**Data on selenium-doped crystals that contain tellurium: gap between filled and empty levels and change in volume per atom**

The gap between filled and empty levels and change in volume per atom of the 14 selenium-doped crystals that contain tellurium in the following table are calculated values, obtained with rev-vdW-DF2 as implemented in VASP 6.6.1.

```
crystal     crystal structure                      defect  gap between filled and empty levels (eV)  change in volume (%)
WTe2                 P6_3/mmc  Se-doped, cell of 24 atoms                                     0.788                -1.052
WMoTe4                  P-6m2  Se-doped, cell of 24 atoms                                     0.735                -1.152
Ge4SnTe4S                 R3m  Se-doped, cell of 30 atoms                                     0.578                -0.979
WMoTeS3                  P3m1  Se-doped, cell of 24 atoms                                     0.537                 1.095
WMoTe3S                  P3m1  Se-doped, cell of 24 atoms                                     0.441                -0.974
Mo2TeS3                  P3m1  Se-doped, cell of 24 atoms                                     0.432                -1.108
GeBiSbTe4                 R3m  Se-doped, cell of 28 atoms                                     0.366                -0.915
GeBi3SbTe7               P3m1  Se-doped, cell of 36 atoms                                     0.304                -0.760
GeSb2Te4                  R3m  Se-doped, cell of 28 atoms                                     0.186                -0.950
SnSb2Te2S2                R3m  Se-doped, cell of 28 atoms                                     0.113                -0.871
Sb2Te3                   R-3m  Se-doped, cell of 35 atoms                                     0.084                -0.795
Mo4Te5S3                 P3m1  Se-doped, cell of 36 atoms                                     0.033                -0.774
MoTeS                   P-6m2  Se-doped, cell of 24 atoms                                     0.000                 0.924
WMoTe2S2                P-6m2  Se-doped, cell of 24 atoms                                     0.000                 0.925
```

Averaged over the 5 entries that contain tungsten, the gap between filled and empty levels is 0.500 eV, compared with 0.233 eV for the rest. There is a general tendency for the gap between filled and empty levels to be smaller in crystals whose change in volume per atom is larger. The tendency does not hold for every pair. Se-doped WMoTeS3 has the larger change in volume per atom (1.095 % against -0.871 % for Se-doped SnSb2Te2S2), yet its gap between filled and empty levels of 0.537 eV is larger than that of Se-doped SnSb2Te2S2, at 0.113 eV.